**Calculated bulk modulus, formation energy and density of crystals that contain titanium**

The table below gives the bulk modulus, formation energy and density of 10 crystals that contain titanium. All values come from HSE06 calculations carried out in the unnamed plane-wave code.

```
crystal       structure  bulk modulus (GPa)  formation energy (eV/atom)  density (g/cm³)
Ti3Ag5             Amm2               88.52                       0.111             8.14
TiCu2            P6/mmm              137.10                      −0.034             7.32
TiAl10W            P312              116.00                      −0.197             4.45
Ti3Co4Pt           R-3m              222.92                      −0.206             9.57
Ti2Co3PtIr2        C2/m              268.61                      −0.344            13.69
TiNi3        Cu3Au type              211.90                      −0.408             8.20
TiIr7             Fm-3m              366.31                      −0.424            20.61
TiAl5Ir          P4/mmm              128.54                      −0.633             5.52
Ti4NiPt3Ge4       P-43m              170.51                      −0.961             9.32
Hf3TiO8            Immm              227.99                      −3.480             8.20
```

The bulk modulus and the density largely move together: where the bulk modulus is higher, the density is usually higher too. TiAl5Ir and Ti3Ag5 depart from the trend. With a bulk modulus of 128.54 GPa, TiAl5Ir exceeds Ti3Ag5 (88.52 GPa), yet the density of TiAl5Ir, 5.52 g/cm³, is lower than that of Ti3Ag5, 8.14 g/cm³. The 3 crystals that contain iridium have a mean bulk modulus of 254.49 GPa, the others one of 167.85 GPa.